Table of longitudinal speed of sound and Young's modulus for crystals of space group I-4m2

Below are longitudinal speed of sound and Young's modulus for 12 crystals of space group I-4m2. Every value is a calculated result. The calculations used PBEsol and were run in VASP.

```
crystal     longitudinal speed of sound (km/s)  Young's modulus (GPa)
Hg5SeS4                                    3.2                  41.98
Zn3Hg2Te5                                  3.3                  50.23
InAgAu2                                    3.4                  74.71
Cd4HgSe5                                   3.4                  41.45
AlIn2Sb2As                                 4.0                  63.97
AlIn2Sb2P                                  4.2                  67.91
BaSrCu4O4                                  4.4                  67.28
Al3Sb2P                                    5.3                  83.04
GaIn2N3                                    5.9                 170.15
Lu2VPO8                                    6.0                 162.90
Al5Sb2P3                                   6.0                  94.43
YSc2InN4                                   7.8                 311.45
```

- The highest longitudinal speed of sound in the table is that of YSc2InN4, 7.8 km/s. The lowest is that of Hg5SeS4, 3.2 km/s.
- As a rule, the Young's modulus is higher in crystals whose longitudinal speed of sound is higher.
- The tendency does not hold for every pair. For BaSrCu4O4, the longitudinal speed of sound is higher than for InAgAu2 (4.4 km/s and 3.4 km/s), but the Young's modulus is lower (67.28 GPa and 74.71 GPa).
- Averaged over the 3 crystals that contain mercury, the longitudinal speed of sound is 3.3 km/s. Averaged over the others, it is 5.2 km/s.